Point defects in crystals that contain oxygen and their gap between filled and empty levels, maximum atomic spin moment and distance to the site's neighbours

The calculations used r2SCAN in the unnamed plane-wave code and cover 6 point defects in crystals that contain oxygen. For each, the table gives the gap between filled and empty levels, maximum atomic spin moment and distance to the site's neighbours.

```
crystal  crystal structure                      defect  gap between filled and empty levels (eV)  max. spin moment of an atom (μB)  mean distance to neighbours (Å)
LiCr3O8               Pnnm  Mg-doped, cell of 48 atoms                                     0.000                              2.33                           2.0762
SnO2                rutile                      25% Na                                     0.000                              0.78                           2.2414
MgZnO2                P3m1  Cu-doped, cell of 48 atoms                                     0.000                              0.62                           1.9850
YAlO3                  R32                     2.38% N                                     1.483                              0.59                           2.0990
Ga4CdO7               C2/c  Hg-doped, cell of 24 atoms                                     0.479                              0.48                           2.1893
Li3AsO4             Pmn2_1  Cl-doped, cell of 32 atoms                                     1.035                              0.15                           2.3213
```

There is a tendency for the gap between filled and empty levels to be smaller where the maximum atomic spin moment is larger. The tendency does not hold for YAlO3 with 2.38% N and Hg-doped Ga4CdO7. Although YAlO3 with 2.38% N has a larger maximum atomic spin moment, 0.59 μB compared with 0.48 μB, its gap between filled and empty levels of 1.483 eV is larger than the 0.479 eV of Hg-doped Ga4CdO7.